### Band gap and effective electron mass for a set of crystals that contain gallium

Here are the band gap and effective electron mass I calculated for 6 crystals that contain gallium, using LDA as implemented in FLEUR. The crystal structures themselves had been relaxed beforehand with PBE+D3(BJ). The mean atomic mass in the table is not a result of the calculations but follows directly from the formula.

```
crystal,structure,band gap (eV),mean atomic mass (u),electron mass (mₑ)
Al2Ga2Te2SeS,P3m1,0.595,69.96,0.2
Ga3InSe2S2,P3m1,0.699,68.26,0.1
GaInS2,P3m1,0.709,62.17,0.1
GaInS2,P-3m1,0.770,62.17,0.1
GaInS2,P6_3mc,0.752,62.17,0.1
AlGaO3,R3m,1.857,28.94,0.3
```

The band gap and the mean atomic mass broadly run against each other here, so that a larger band gap usually comes with a lower mean atomic mass. The largest band gap belongs to AlGaO3 and the smallest band gap belongs to Al2Ga2Te2SeS, with values of 1.857 eV and 0.595 eV.